## Crystals that contain oxygen: minimum optical phonon frequency, Debye temperature, Grüneisen parameter and entropy at 298 K

The calculations used PBEsol in Quantum ESPRESSO and cover 7 crystals that contain oxygen. For each, the table gives the minimum optical phonon frequency, Debye temperature, Grüneisen parameter and entropy at 298 K.

```
crystal  structure  min. optical phonon at Γ (cm⁻¹)  elastic Debye temperature (K)  Grüneisen parameter at 300 K  entropy at 298 K (J/(K·mol of atoms))
ScVO4         Cmcm                           131.26                          524.7                         0.522                                  17.99
TiO2          C2/m                           120.18                          608.9                         0.789                                  16.96
LiRhO2        R-3m                           145.52                          450.2                         1.693                                  17.41
RbYO2         R-3m                            75.53                          409.6                         1.504                                  26.63
InCuO2    P6_3/mmc                            36.24                          339.8                         0.588                                  24.60
MgZnO2          Cm                           105.70                          461.9                         0.599                                  18.97
Si3GeO8       Immm                           199.11                         1013.5                         1.267                                   9.77
```

There is a tendency for the minimum optical phonon frequency to be lower where the entropy at 298 K is higher. ScVO4 and TiO2 run against this tendency. ScVO4 has the higher entropy at 298 K of the two (17.99 J/(K·mol of atoms) against 16.96 J/(K·mol of atoms)), yet its minimum optical phonon frequency is higher (131.26 cm⁻¹ against 120.18 cm⁻¹). The highest minimum optical phonon frequency in the table belongs to Si3GeO8, at 199.11 cm⁻¹, and the lowest minimum optical phonon frequency to InCuO2, at 36.24 cm⁻¹.